Using FLEUR with LDA, we calculated the minimum direct gaps of 11 crystals that contain aluminium, and the results are collected in the table. Before the calculations, each structure was relaxed with r2SCAN. Mean atomic mass is not a calculated result but follows from the chemical formula.

```
crystal             minimum direct gap (eV)  mean atomic mass (u)
AlInCu2O4 (P-3m1)                      1.34                 41.61
YAlO3 (P6_3/mmc)                       3.94                 32.78
GaAl3As4 (P-43m)                       1.13                 56.29
AlCu2BSe4 (I-4)                        1.24                 60.10
GaAl3N4 (P-4m2)                        3.30                 25.84
Sc5Al3N8 (R-3m)                        1.41                 26.11
LaYAl2O6 (P4/mmm)                      3.45                 37.78
AlAgSe2 (P3m1)                         0.82                 73.20
GaAlN2 (I-42d)                         2.92                 31.18
Al3In2As3P2 (R3m)                      0.69                 59.73
AlAgSe2 (P6_3/mmc)                     0.85                 73.20
```

- Mean atomic mass and minimum direct gap tend to move in opposite directions here: where the mean atomic mass is higher, the minimum direct gap is usually smaller.
- Consider LaYAl2O6 and Sc5Al3N8. Although the mean atomic mass of LaYAl2O6 is higher (37.78 u against 26.11 u), its minimum direct gap is larger: 3.45 eV against 1.41 eV.
- Values of minimum direct gap range from 0.69 eV for Al3In2As3P2 up to 3.94 eV for YAlO3.
- Similar mean atomic mass need not mean similar minimum direct gap: GaAl3N4 (25.84 u, 3.30 eV) and Sc5Al3N8 (26.11 u, 1.41 eV) show this.